Computed density and volume per atom for a set of crystals that contain calcium

Here we compare 8 crystals that contain calcium in terms of their density and volume per atom. The values were computed with PET-OMAD-S, using UPET 0.3.1. Only the mean atomic mass is not a calculated quantity here. It is determined by the chemical formula.

| crystal | structure | density (g/cm³) | volume per atom (Å³) | mean atomic mass (u) |
|---|---|---|---|---|
| CaMgO2 | P4/mmm | 3.42 | 11.7 | 24.10 |
| Sr3CaZn2W2O12 | P1 | 6.75 | 12.2 | 49.67 |
| CaCu2P2 | I4/mmm | 5.04 | 15.1 | 45.82 |
| KCaF3 | cubic perovskite | 2.64 | 17.1 | 27.23 |
| CaAuSb | P6_3/mmc | 8.04 | 24.7 | 119.60 |
| Sr3CaS4 | Pm-3m | 3.49 | 25.6 | 53.90 |
| Ca2ZnAs2 | I4/mmm | 3.62 | 27.1 | 59.08 |
| CaCdAsBr | P-6m2 | 4.27 | 29.8 | 76.83 |

Crystals with a larger volume per atom mostly show a higher mean atomic mass too, even if a few do not follow this pattern. The tendency breaks down for KCaF3 and Sr3CaZn2W2O12: KCaF3 has the larger volume per atom of the two (17.1 Å³ against 12.2 Å³), yet its mean atomic mass (27.23 u) is lower than that of Sr3CaZn2W2O12 (49.67 u). The volume per atom is largest for CaCdAsBr (29.8 Å³) and smallest for CaMgO2 (11.7 Å³).